# Computed mean nearest-neighbour distance and density across crystals of space group I-4m2

For 9 crystals of space group I-4m2, the mean nearest-neighbour distance and density were calculated with CHGNet 0.3.0 using the chgnet package. The results are given below. The mean atomic mass is not a calculated result but follows from the formula.

| crystal | mean nearest-neighbour distance (Å) | density (g/cm³) | mean atomic mass (u) |
|---|---|---|---|
| TiGeO4 | 1.9264 | 4.47 | 30.75 |
| GeSb2Te4 | 3.0056 | 6.05 | 118.08 |
| Cd4HgSe5 | 2.6863 | 5.77 | 104.51 |
| CoPtB2 | 1.9992 | 12.08 | 68.91 |
| YV2BiO8 | 1.8476 | 5.09 | 43.98 |
| ZrTiO4 | 2.0006 | 4.23 | 33.85 |
| Sr4MgCr3O10 | 2.1050 | 4.81 | 38.38 |
| InSi | 2.8417 | 5.51 | 71.45 |
| GaIn2Sb2N | 2.4759 | 5.90 | 92.81 |

The mean atomic mass and the density generally rise together across the table. The tendency does not hold for Cd4HgSe5 and CoPtB2. Although Cd4HgSe5 has the higher mean atomic mass, 104.51 u compared with 68.91 u, its density of 5.77 g/cm³ is lower than the 12.08 g/cm³ of CoPtB2. The lower density of Cd4HgSe5 compared with CoPtB2, despite its heavier atoms, follows from the larger volume per atom: 30.101 Å³ for Cd4HgSe5 and 9.473 Å³ for CoPtB2. The highest density in the table belongs to CoPtB2, at 12.08 g/cm³. The lowest density belongs to ZrTiO4, at 4.23 g/cm³.

It is not clear from such calculations that all of these crystals can be made, and some of them are purely hypothetical.